## Results for crystals of three elements, minimum direct gap and formation energy

The table lists 17 crystals of three elements. For each, the minimum direct gap and formation energy come from WC calculations run in Quantum ESPRESSO 7.5.

| crystal | structure | minimum direct gap (eV) | formation energy (eV/atom) |
|---|---|---|---|
| MgHgSe2 | P3m1 | 0.2 | -0.69 |
| LaAlP2 | P3m1 | 0.9 | -0.61 |
| TiSnO3 | cubic perovskite | 1.1 | -2.29 |
| AgPO3 | R3m | 1.4 | -1.19 |
| PbTiO3 | cubic perovskite | 1.6 | -2.37 |
| LiTeH | Pmc2_1 | 1.8 | -0.38 |
| BaTiO3 | cubic perovskite | 1.9 | -3.21 |
| AgNO3 | R3m | 2.1 | -0.25 |
| LuNbO4 | P-4m2 | 2.1 | -3.11 |
| ScNbO4 | P-4m2 | 2.2 | -3.04 |
| NbAlO4 | P-4m2 | 2.2 | -2.71 |
| CsPbI3 | Pnma | 2.4 | -1.20 |
| ScInO3 | R-3 | 3.4 | -2.62 |
| LiTaO3 | R3c | 3.7 | -2.76 |
| ScAlO3 | R-3c | 4.0 | -3.27 |
| LaScF6 | P-3m1 | 5.4 | -3.95 |
| LuScF6 | P-3m1 | 6.2 | -4.04 |

LuScF6 has the largest minimum direct gap in the table (6.2 eV). The smallest minimum direct gap belongs to MgHgSe2 (0.2 eV). There is a tendency for the formation energy to be lower in crystals whose minimum direct gap is larger.

An exception is AgNO3: its minimum direct gap is larger than that of TiSnO3 (2.1 eV against 1.1 eV), yet its formation energy is higher (-0.25 eV/atom against -2.29 eV/atom). Averaged over the 5 crystals that contain scandium, the minimum direct gap is 4.2 eV, against 1.8 eV for the rest.